## Films with (001) faces that contain iodine compared by surface energy and mean nearest-neighbour distance

The values of surface energy and mean nearest-neighbour distance in this table are calculated, not measured. They come from r2SCAN runs in VASP for 10 films with (001) faces that contain iodine.

```
crystal	crystal structure	film	surface energy (J/m²)	mean nearest-neighbour distance (Å)
NaI(001)	rock salt	12.8 Å	0.13	3.1847
CsI(001)	rock salt	15.6 Å	0.08	3.8671
Cd2P3I(001)	C2/c	14.7 Å	0.77	2.4752
CaI2(001)	Pnnm	4.5 Å	0.19	3.0363
La3SiI5(001)	P-1	9.1 Å	0.09	3.0032
InI(001)	Cmcm	4.7 Å	0.12	3.1581
CsBaI3(001)	Pnma	10.1 Å	0.15	3.5268
NaIO4(001)	I4_1/a	5.9 Å	0.25	1.8793
AuTeI(001)	P2_1/c	7.1 Å	0.15	2.6310
CsI3(001)	Pnma	5.2 Å	0.09	3.1624
```

A higher surface energy usually goes with a smaller mean nearest-neighbour distance here. This is a tendency, not a strict rule. CsBaI3(001) has a higher surface energy than La3SiI5(001), at 0.15 J/m² against 0.09 J/m². Yet its mean nearest-neighbour distance is larger, at 3.5268 Å against 3.0032 Å. Of all entries, Cd2P3I(001) shows the highest surface energy (0.77 J/m²). The lowest surface energy belongs to CsI(001) (0.08 J/m²).